This table holds band gap, ionisation energy, mean nearest-neighbour distance and surface energy for 7 films with (0001) faces. The calculations used PBE as implemented in VASP.

```
crystal,crystal structure,film,band gap (eV),ionisation energy (eV),mean nearest-neighbour distance (Å),surface energy (J/m²)
SiO2(0001),P3_121,7.4 Å,3.509,8.4,1.592,2.22
HfC(0001),P6_3/mmc,4.6 Å,0.939,3.8,2.157,1.56
AlGaO3(0001),R-3,17.9 Å,3.565,6.5,1.885,0.92
Li3Sb(0001),P6_3/mmc,4.2 Å,1.248,3.1,2.614,0.38
Na3P(0001),P6_3/mmc,8.8 Å,0.482,2.7,2.908,0.32
K3P(0001),P6_3/mmc,10.1 Å,0.255,2.1,3.367,0.21
LaCl3(0001),P6_3/m,4.4 Å,4.548,8.2,2.810,0.07
```

Where the ionisation energy is higher, the band gap is usually larger too. SiO2(0001) and AlGaO3(0001) break the trend. With 8.4 eV, the ionisation energy of SiO2(0001) is higher than the 6.5 eV of AlGaO3(0001). The band gap of SiO2(0001) is smaller, though: 3.509 eV against 3.565 eV. Across the table, the band gap ranges from 0.255 eV for K3P(0001) to 4.548 eV for LaCl3(0001).